## Effective electron mass and volume per atom for crystals of four elements

The calculations covered 8 crystals of four elements. They were done in the unnamed code with HSE06+D3(BJ). The table records the effective electron mass and volume per atom for each.

```
crystal     structure  electron mass (mₑ)  volume per atom (Å³)
H4C9N2O          C2/m                1.36                  9.77
SeC2S2N2         Pnma                0.78                 19.15
As2TeH4C       P2_1/c                0.87                 18.11
La2SeCl2F2       R-3m                0.57                 21.73
PH13C16O2         P-1                2.18                  9.55
H4C4NO           C2/c                2.35                  9.30
AlGa2InO6          Cm                0.29                 10.80
GaInSeS2       Cmc2_1                0.20                 22.42
```

Of all the crystals, GaInSeS2 reached the largest volume per atom: 22.42 Å³. H4C4NO had the smallest volume per atom: 9.30 Å³. We saw a tendency in the table. Where the effective electron mass was larger, the volume per atom was mostly smaller. Compare SeC2S2N2 with AlGa2InO6. The effective electron mass of SeC2S2N2 was 0.78 mₑ, that of AlGa2InO6 was 0.29 mₑ. The volume per atom came to 19.15 Å³ and 10.80 Å³. So the volume per atom of SeC2S2N2 was larger, against the tendency. The 4 crystals that contain oxygen had a mean volume per atom of 9.86 Å³. The others averaged 20.35 Å³.